**Computed band gap, ionisation energy and electron affinity for a set of sheets that contain antimony**

Calculated band gap, ionisation energy and electron affinity are given below for 11 sheets that contain antimony. All values were obtained with HSEsol using VASP. These calculations start from structures that had already been relaxed with PBE+D3(BJ).

```
crystal,form,band gap (eV),ionisation energy (eV),electron affinity (eV)
BiSbSe2I2,single layer,1.8,6.359,4.529
Sb2Se3,single layer,1.3,5.641,4.299
BiSbS3,2 layers,1.3,6.234,4.897
Bi3SbTe6,single layer,1.3,5.665,4.378
Sb2Te3,single layer,1.2,5.196,3.980
Sb2S3,single layer,1.1,6.175,5.039
BiSb3Te6,single layer,1.1,5.350,4.259
BiSbTeSe2,2 layers,0.8,5.657,4.823
Sb2Te2O,2 layers,0.8,4.929,4.146
BiSbTe3,2 layers,0.7,5.090,4.392
Sb2TeSe2,3 layers,0.6,5.339,4.773
```

- There is a broad tendency for the ionisation energy and the band gap to rise together, with some exceptions.
- BiSbTeSe2 and Sb2Te3 run against this trend. The ionisation energy of BiSbTeSe2 is higher (5.657 eV versus 5.196 eV), while its band gap is smaller (0.8 eV versus 1.2 eV).
- Splitting the table, the 7 crystals that contain tellurium give a mean band gap of 0.9 eV, while the others give 1.4 eV.